Listed here are 8 crystals that contain manganese with their longitudinal speed of sound and elastic constant C33, as calculated with PET-OMat-S in UPET.

```
crystal	longitudinal speed of sound (km/s)	C33 (GPa)
MnFeTe2 (P-3m1)	3.7	96
MnCo2Ni4Ru (P-4m2)	5.5	222
MnFe2Ni (P4mm)	4.9	135
ZrMn6Al3As3 (P-6m2)	6.3	280
YMnAl (P4/nmm)	4.7	96
Mn2Fe (P-3m1)	5.3	311
YV3Mn3Ge6 (P6mm)	6.1	321
MnPd4 (I4/mmm)	3.8	138
```

On the whole, the longitudinal speed of sound is higher where the elastic constant C33 is higher. The longitudinal speed of sound of Mn2Fe is lower than that of MnCo2Ni4Ru (5.3 km/s against 5.5 km/s), even though Mn2Fe has the higher elastic constant C33 (311 GPa against 222 GPa). Of the crystals listed, ZrMn6Al3As3 has the highest longitudinal speed of sound, 6.3 km/s, and MnFeTe2 the lowest, 3.7 km/s.